**Mean nearest-neighbour distance, band gap and electron affinity across films with (001) faces that contain bromine**

The mean nearest-neighbour distance, band gap and electron affinity of 14 films with (001) faces that contain bromine were calculated with PBEsol in GPAW 26.7.0 and are gathered in the table that follows.

```
crystal           crystal structure                               film  mean nearest-neighbour distance (Å)  band gap (eV)  electron affinity (eV)
Ba2BrCl3(001)                     –             9 Å, Br at the surface                                3.045           5.06                     1.8
BaBr2(001)                     Pnma                              4.9 Å                                3.179           4.99                     2.4
LiBr(001)                 rock salt                              8.3 Å                                2.653           4.88                     1.7
CsBr(001)                 rock salt                              7.2 Å                                3.525           4.35                     1.3
RbBr(001)                 rock salt                              6.8 Å                                3.374           4.34                     1.5
NaBr(001)                 rock salt                              8.9 Å                                2.930           4.26                     2.1
RbK2Br3(001)                      –             10 Å, K at the surface                                3.316           4.22                     1.8
CsSrBr3(001)                   Pnma                             16.2 Å                                3.083           4.18                     2.4
KBrO4(001)                   I4_1/a                              6.5 Å                                1.843           3.30                     4.3
NaAsBrF5(001)                     –             8 Å, Br at the surface                                1.909           2.93                     4.5
RbAg2Br3(001)                     –            10 Å, Ag at the surface                                2.921           1.32                     5.5
SiGe2Br(001)                      –  10 Å, H-capped, Br at the surface                                2.338           0.64                     4.7
Rb2CuBr2Cl2(001)               Cmce                              7.1 Å                                2.585           0.47                     5.4
NbSeBr(001)                   F-43m                             10.3 Å                                2.571           0.19                     4.4
```

Of the crystals in the table, CsBr(001) has the largest mean nearest-neighbour distance, at 3.525 Å, and KBrO4(001) has the smallest, at 1.843 Å. Crystals with a larger electron affinity tend to have a smaller mean nearest-neighbour distance, though the trend is not strict. Not every pair follows it, however. For RbAg2Br3(001) the electron affinity is 5.5 eV and for KBrO4(001) it is 4.3 eV, so RbAg2Br3(001) has the larger electron affinity, but its mean nearest-neighbour distance of 2.921 Å is larger than the 1.843 Å found for KBrO4(001).